Effective hole mass and mean nearest-neighbour distance in crystals that contain aluminium

I ran LDA calculations in CP2K on 11 crystals that contain aluminium to get their effective hole mass and mean nearest-neighbour distance. The table gives the results. Mean atomic masses follow from the formulas and are given here only for comparison.

| crystal | structure | hole mass (mₑ) | mean atomic mass (u) | mean nearest-neighbour distance (Å) |
|---|---|---|---|---|
| ScAlIn2N4 | P3m1 | 0.6 | 44.70 | 2.0224 |
| GaAlN2 | P-4m2 | 0.5 | 31.18 | 1.8932 |
| ScAlIn2N4 | Pm | 0.5 | 44.70 | 1.9907 |
| Al4TeSeS2 | P3m1 | 0.3 | 47.33 | 2.4221 |
| Al5GaAs3P3 | Pmm2 | 0.3 | 43.53 | 2.3789 |
| AlBSbAs | R3m | 0.2 | 58.62 | 2.2113 |
| Al3InAs4 | R3m | 0.2 | 61.93 | 2.4533 |
| Al2Ga4SbAs2P3 | Cm | 0.2 | 58.12 | 2.3832 |
| Al3Ga3Sb2As3P | P31m | 0.2 | 65.78 | 2.4298 |
| Al2In2SbAsP2 | Pmm2 | 0.2 | 67.78 | 2.4674 |
| AlGa2InAs4 | Pm | 0.1 | 72.62 | 2.4549 |

Crystals with a higher mean atomic mass mostly have a larger mean nearest-neighbour distance as well, though not without exceptions. AlBSbAs does not fit this: its mean atomic mass is higher than that of Al4TeSeS2 (58.62 u against 47.33 u), yet its mean nearest-neighbour distance is smaller (2.2113 Å against 2.4221 Å). Of all entries, Al2In2SbAsP2 comes out with the largest mean nearest-neighbour distance (2.4674 Å), while GaAlN2 has the smallest (1.8932 Å). These results say nothing about whether each crystal can actually be made, and some exist only on paper.